Crystals that contain hafnium: computed band gap and effective electron mass

For 16 crystals that contain hafnium, the band gap and effective electron mass were computed with PBE in SIESTA 5.4.2. The table shows them. The structures used here were relaxed beforehand with PBEsol. The mean atomic mass column comes from the formula, not from the calculations.

```
crystal,structure,band gap (eV),mean atomic mass (u),electron mass (mₑ)
Sr2HfPbO6,Pmm2,0.9,65.69,0.249
HfSiSn2O8,Pmmm,1.5,47.67,0.281
SrHfAl2O6,Imm2,4.1,41.61,1.121
ZrHfGe2O8,I-4,4.0,45.25,0.845
ZrHf2Sn3N8,P1,1.2,65.46,0.279
ZrHfSn2Pb4O12,Amm2,2.3,76.40,0.458
SrHfAl2O6,I-42m,3.3,41.61,1.162
Hf3N4,Fd-3m,0.8,84.50,0.251
HfGe2N4,Pm,1.6,54.25,0.287
ZrHf3S8,I-42m,1.0,73.60,0.227
Zr3HfO8,Amm2,4.1,48.35,0.796
ZrHfGe2O8,I-4m2,4.2,45.25,0.514
Ba2HfTiO6,Pmm2,2.4,59.70,1.647
KHf2BiO6,I-42m,2.3,70.11,0.457
HfSi2Ge2Sn3O16,P1,3.0,41.33,0.584
Hf2SiGeO8,Immm,1.5,48.81,0.398
```

In most cases, the crystal with the larger effective electron mass also has the larger band gap. Not every pair follows the tendency. Ba2HfTiO6 has a larger effective electron mass than ZrHfGe2O8 (I-4m2) (1.647 mₑ against 0.514 mₑ), yet its band gap of 2.4 eV is smaller than the 4.2 eV of ZrHfGe2O8 (I-4m2). The effective electron mass is largest for Ba2HfTiO6 (1.647 mₑ) and smallest for ZrHf3S8 (0.227 mₑ). Of the crystals, 12 contain oxygen. Their mean effective electron mass is 0.709 mₑ, that of the others 0.261 mₑ.

The band gaps from PBE are usually smaller than measured band gaps. Calculations of this kind do not show whether all of these crystals can be made, and some of them exist only on paper.